This page collects calculated band gaps for 6 crystals that contain indium. The calculations used LDA+U as implemented in SIESTA 5.4.2. Structures come from an earlier relaxation with PBE. Mean atomic masses come directly from the formulas, not from the calculations.

```
crystal            band gap (eV)  mean atomic mass (u)
LiCr2InF8 (I422)           1.550                    31
GaInAg2O4 (P-6m2)          0.255                    58
Li2GaInO4 (P-6m2)          1.929                    33
InCuO2 (R-3m)              0.323                    53
GaInCu2O4 (P-6m2)          0.455                    47
AlInCu2O4 (Imm2)           1.042                    42
```

Of all entries, Li2GaInO4 reaches the largest band gap with 1.929 eV, while GaInAg2O4 stays at 0.255 eV, the smallest value listed. The mean atomic mass and the band gap tend to move in opposite directions: where the mean atomic mass is higher, the band gap is usually smaller.

The tendency does not hold for Li2GaInO4 and LiCr2InF8. With a mean atomic mass of 33 u against 31 u, Li2GaInO4 still has a band gap of 1.929 eV, which is larger than the 1.550 eV of LiCr2InF8. Among the 3 crystals that contain copper, the band gap averages 0.607 eV. The other crystals average 1.245 eV.